### Calculated gap between filled and empty levels and maximum atomic spin moment for nitrogen vacancies

Computed values of the gap between filled and empty levels and maximum atomic spin moment are given for 6 nitrogen vacancies. We used LDA within Quantum ESPRESSO. Before computing these properties, we relaxed each structure with PBEsol.

| crystal | crystal structure | defect | gap between filled and empty levels (eV) | max. spin moment of an atom (μB) |
|---|---|---|---|---|
| LiNO3 | R-3c | N vacancy, cell of 39 atoms | 0.9 | 0.28 |
| Si3N4 | I-43d | N vacancy, cell of 27 atoms | 0.0 | 0.04 |
| BN | Cmc2_1 | N vacancy, +1% biaxial strain in the (11-20) plane, cell of 31 atoms | 0.1 | 0.17 |
| Sr2BBrN2 | R-3m | N vacancy, cell of 23 atoms | 0.0 | 0.05 |
| AlBN2 | P3m1 | N vacancy (next to 1 B), −1% biaxial strain in the (0001) plane, cell of 35 atoms | 0.3 | 0.15 |
| Al5GaN6 | P31m | N vacancy (site 3 of 3), cell of 35 atoms | 0.0 | 0.07 |

A larger gap between filled and empty levels usually goes with a larger maximum atomic spin moment in this set. The N vacancy in AlBN2 and the N vacancy in BN run against this trend. The N vacancy in AlBN2 has the larger gap between filled and empty levels (0.3 eV against 0.1 eV). Yet its maximum atomic spin moment is smaller (0.15 μB against 0.17 μB). The maximum atomic spin moment reaches its maximum of 0.28 μB for the N vacancy in LiNO3. Its minimum, 0.04 μB, belongs to the N vacancy in Si3N4.